Crystals of space group R3m that contain lead: computed band gaps

The table below lists the band gaps of 6 crystals of space group R3m that contain lead, calculated with PBE in VASP 6.6.1. The column with the mean atomic mass is derived from the formula, not from the calculated results.

```
crystal,band gap (eV),mean atomic mass (u)
GaInPb3,0.00,161
PbTe2,0.00,154
SnPb3S4,0.18,109
PbSe,0.45,143
PbS,0.52,120
PbF2,4.31,82
```

Where a crystal has a higher mean atomic mass than another, its band gap is in most cases smaller. A counterexample is given by PbSe and SnPb3S4. Although PbSe has the higher mean atomic mass (143 u against 109 u), a larger band gap is obtained for it (0.45 eV against 0.18 eV).